## Overview of gap between filled and empty levels and maximum atomic spin moment in point defects in crystals that contain arsenic

We ran PBE calculations in VASP 6.6.1 for 6 point defects in crystals that contain arsenic, and the table shows the resulting gap between filled and empty levels and maximum atomic spin moment.

```json
[
  {"crystal": "In2SbAs", "crystal structure": "P-4m2", "defect": "As interstitial, cell of 33 atoms", "gap between filled and empty levels (eV)": 0.000, "max. spin moment of an atom (μB)": 0.1},
  {"crystal": "Al3As2P", "crystal structure": "Imm2", "defect": "P vacancy, cell of 29 atoms", "gap between filled and empty levels (eV)": 0.000, "max. spin moment of an atom (μB)": 0.1},
  {"crystal": "GaBAs2", "crystal structure": "R3m", "defect": "Ga-on-As antisite (next to 1 B), cell of 28 atoms", "gap between filled and empty levels (eV)": 0.000, "max. spin moment of an atom (μB)": 0.0},
  {"crystal": "GaInAsP", "crystal structure": "Cm", "defect": "P interstitial, cell of 37 atoms", "gap between filled and empty levels (eV)": 0.033, "max. spin moment of an atom (μB)": 0.2},
  {"crystal": "AlIn2As2P", "crystal structure": "Cm", "defect": "16.7% Fe", "gap between filled and empty levels (eV)": 0.066, "max. spin moment of an atom (μB)": 3.3},
  {"crystal": "MgAs2H4O8", "crystal structure": "P-1", "defect": "Si-doped, cell of 30 atoms", "gap between filled and empty levels (eV)": 0.295, "max. spin moment of an atom (μB)": 0.3}
]
```

As a rule of thumb for this set, the larger the maximum atomic spin moment, the larger the gap between filled and empty levels, with some exceptions. An example that goes the other way: the maximum atomic spin moment of AlIn2As2P with 16.7% Fe (3.3 μB) is larger than that of Si-doped MgAs2H4O8 (0.3 μB), and still AlIn2As2P with 16.7% Fe has a smaller gap between filled and empty levels, 0.066 eV compared with 0.295 eV.